The values of net spin moments per atom shown here for 10 crystals of space group P4mm come from PBEsol calculations carried out in FLEUR. Before these calculations, all structures had been relaxed using PBE. The mean atomic mass is not a calculated result. It follows directly from the chemical formula.

| crystal | net moment per atom (μB) | mean atomic mass (u) |
|---|---|---|
| Mn2Pb2AsP | 0.0 | 105.0 |
| MnFeCoPt | 2.2 | 91.2 |
| MnFe2Ni8Pd | 1.2 | 61.9 |
| AlCoCuPt | 0.3 | 86.1 |
| Na2Mn2AsP | 0.0 | 43.6 |
| MnFe4Ni3Pd2 | 1.7 | 66.7 |
| Ni2PdPt | 0.5 | 104.7 |
| FeNi | 1.6 | 57.3 |
| TiCo2Pd | 0.9 | 68.0 |
| Fe2CoNi | 1.8 | 57.3 |

Knowing the mean atomic mass of a crystal in this table tells one little about its net spin moment per atom. The mean net spin moment per atom is 1.7 μB for the 5 crystals that contain iron and 0.3 μB for all the others.